**Table of lattice parameter a and effective hole mass: crystals of space group P3m1**

Calculated with PBE+D3(BJ) in GPAW: lattice parameter a and effective hole mass of 9 crystals of space group P3m1.

```
crystal       a (Å)  hole mass (mₑ)
MoSeS         3.210           0.843
ZnBeTeSe      3.957           0.334
W3MoSe4S4     3.212           0.764
GaIn3TeSeS2   3.962           0.203
Zn2TeS        4.044           0.244
Ga7InSe8      3.808           0.194
GaIn3S4       3.798           0.288
ZrHfSn3Se5S5  3.721           0.337
Ga8Se5S3      3.718           0.285
```

Crystals with a larger effective hole mass mostly have a smaller lattice parameter a. The tendency does not always hold. For ZnBeTeSe, the effective hole mass is larger than for Ga8Se5S3 (0.334 mₑ against 0.285 mₑ), and still its lattice parameter a is larger (3.957 Å against 3.718 Å). Mean lattice parameter a: 3.988 Å for the 3 crystals that contain tellurium, 3.578 Å for the others. Of all entries, Zn2TeS shows the largest lattice parameter a (4.044 Å) and MoSeS the smallest (3.210 Å).